## A comparison of electron affinity, ionisation energy and band gap for films that contain caesium

Using PBE in CP2K 2026.2, the electron affinity, ionisation energy and band gap were calculated for 10 films that contain caesium, and these values make up the table below. The crystal structures used here had already been relaxed with PBEsol before these calculations were carried out.

```
crystal           crystal structure                    film  electron affinity (eV)  ionisation energy (eV)  band gap (eV)
CsKBr2(11-20)                     –  7 Å, Cs at the surface                     1.6                    5.37          3.792
CsRbCl2(10-10)                P-3m1                  16.0 Å                     1.7                    6.25          4.541
Cs2NiO2(110)                 I4/mmm                  12.3 Å                     2.3                    3.47          1.155
CsBSe3(001)                  P2_1/c                   5.9 Å                     2.9                    4.52          1.638
Cs2NbCuSe4(100)                Fddd                   5.7 Å                     3.6                    3.81          0.249
CsReN2F2(001)                  C2/c                   6.1 Å                     3.6                    5.38          1.759
Cs2ZrI6(111)                  Fm-3m                  20.0 Å                     3.7                    5.40          1.744
CsTlP2S6(100)                  Imm2                   7.1 Å                     3.7                    5.45          1.711
Cs2TiBr2Cl4(110)               Imm2                  18.0 Å                     4.4                    6.12          1.719
CsRbNiF6(110)                 F-43m                   6.1 Å                     5.5                    7.43          1.903
```

The ionisation energy and the band gap appear to be linked, since a higher ionisation energy generally comes with a larger band gap in this set. Not all crystals fit this pattern, as the case of Cs2TiBr2Cl4(110) and CsKBr2(11-20) shows: the ionisation energy of Cs2TiBr2Cl4(110) is higher (6.12 eV against 5.37 eV), while its band gap is smaller (1.719 eV against 3.792 eV). Another case that goes against the trend involves CsTlP2S6(100) and CsReN2F2(001), where the ionisation energy of CsTlP2S6(100) (5.45 eV) is higher than that of CsReN2F2(001) (5.38 eV), while the band gap of CsTlP2S6(100), at 1.711 eV, is smaller than that of CsReN2F2(001), at 1.759 eV. In terms of ionisation energy, CsKBr2(11-20) and CsTlP2S6(100) are almost the same (5.37 eV against 5.45 eV), whereas their band gap is clearly different (3.792 eV against 1.711 eV). At 4.541 eV, the band gap of CsRbCl2(10-10) is the largest in the table, whereas Cs2NbCuSe4(100) has the smallest band gap, with 0.249 eV.